How crystals of space group P-4m2 that contain lead compare in density and lattice parameter a

The table below lists the density and lattice parameter a of 14 crystals of space group P-4m2 that contain lead, all calculated with LDA in SIESTA.

```json
[
  {"crystal": "CdPbS2", "density (g/cm³)": 5.5, "a (Å)": 4.29},
  {"crystal": "LiCuPbN2", "density (g/cm³)": 8.1, "a (Å)": 3.74},
  {"crystal": "GeSnPb2", "density (g/cm³)": 7.3, "a (Å)": 4.59},
  {"crystal": "ZnPbTe2", "density (g/cm³)": 6.1, "a (Å)": 4.50},
  {"crystal": "Mg2PbP2", "density (g/cm³)": 4.9, "a (Å)": 3.71},
  {"crystal": "LiAgPbN2", "density (g/cm³)": 8.0, "a (Å)": 3.84},
  {"crystal": "SiPb3", "density (g/cm³)": 7.8, "a (Å)": 4.55},
  {"crystal": "Ge3Pb", "density (g/cm³)": 6.6, "a (Å)": 4.21},
  {"crystal": "GePbC2", "density (g/cm³)": 8.6, "a (Å)": 3.44},
  {"crystal": "SiPbC2", "density (g/cm³)": 7.9, "a (Å)": 3.36},
  {"crystal": "Pb2SO", "density (g/cm³)": 8.9, "a (Å)": 4.66},
  {"crystal": "Pb2NCl", "density (g/cm³)": 7.7, "a (Å)": 3.59},
  {"crystal": "Pb2SeO", "density (g/cm³)": 9.2, "a (Å)": 4.80},
  {"crystal": "SnPbC2", "density (g/cm³)": 8.5, "a (Å)": 3.64}
]
```

The largest lattice parameter a in the table belongs to Pb2SeO, at 4.80 Å, and the smallest lattice parameter a to SiPbC2, at 3.36 Å. As far as this table goes, density and lattice parameter a appear unrelated. Those that contain carbon, 3 in all, reach a mean lattice parameter a of 3.48 Å, while the remaining crystals average 4.23 Å.